### Calculated effective electron mass and band gap for crystals that contain gallium

Calculated data: effective electron mass and band gap of 17 crystals that contain gallium. Method: PBEsol. Program: VASP 6.6.1.

```
crystal        structure  electron mass (mₑ)  band gap (eV)
Al9GaIn2N12         P31m                0.27          2.030
Al3Ga4P7             R3m                0.36          1.377
AlGa3In4P8          P3m1                0.11          0.838
ScGaN2              P2/m                0.35          0.851
AlGa2In2N5           R3m                0.09          0.473
Y4GaN5               R3m                0.22          0.940
Ga3In3SbP5          P31m                0.07          0.752
Ga10SbAs2P7           Pm                0.10          0.525
GaCuTe2            I-42d                0.04          0.347
RbGaO2             Fd-3m                0.31          2.577
Al2Ga3InP6            Cm                0.21          1.291
AlGa2InSb2AsP         Cm                0.04          0.366
Al2Ga3N5           I-4m2                0.23          2.548
Sc4Ga2Ge3O15          Cc                0.46          3.598
GaPO4             C222_1                0.54          4.552
Ga4InN5             Immm                0.26          0.339
Al2Ga5InP8           I-4                0.32          1.493
```

For band gap, the top value is 4.552 eV, for GaPO4. The bottom value is 0.339 eV, for Ga4InN5. A larger effective electron mass mostly goes with a larger band gap in this table. ScGaN2 goes against this: its effective electron mass is larger than that of Al2Ga3N5 (0.35 mₑ against 0.23 mₑ), yet its band gap is smaller (0.851 eV against 2.548 eV).